Listed here are 8 crystals of space group I-42m that contain selenium together with their lattice parameter a, elastic constant C13 and Poisson's ratio, each obtained from a PET-OMat-S calculation in UPET.

```
crystal	a (Å)	C13 (GPa)	Poisson's ratio
CaCu2GeSe4	6.19	44	0.365
Mg2GaAgSe4	6.05	41	0.350
CoCu2PbSe4	5.87	49	0.394
Mg2GaCuSe4	5.84	42	0.319
MgCu2SiSe4	5.71	49	0.322
TaCu3Se4	5.64	57	0.380
MgGa2Se4	5.55	22	0.266
MgAl2Se4	5.51	22	0.274
```

The Poisson's ratio and the elastic constant C13 tend to rise together: a higher Poisson's ratio usually comes with a higher elastic constant C13. Not every pair follows the pattern. For CaCu2GeSe4 and MgCu2SiSe4, the Poisson's ratios are 0.365 and 0.322, so CaCu2GeSe4 has the higher Poisson's ratio, yet the elastic constants C13 are 44 GPa and 49 GPa, and the elastic constant C13 of CaCu2GeSe4 is the lower one. Averaged over the 5 crystals that contain copper, the elastic constant C13 is 48 GPa, compared with 28 GPa for the rest.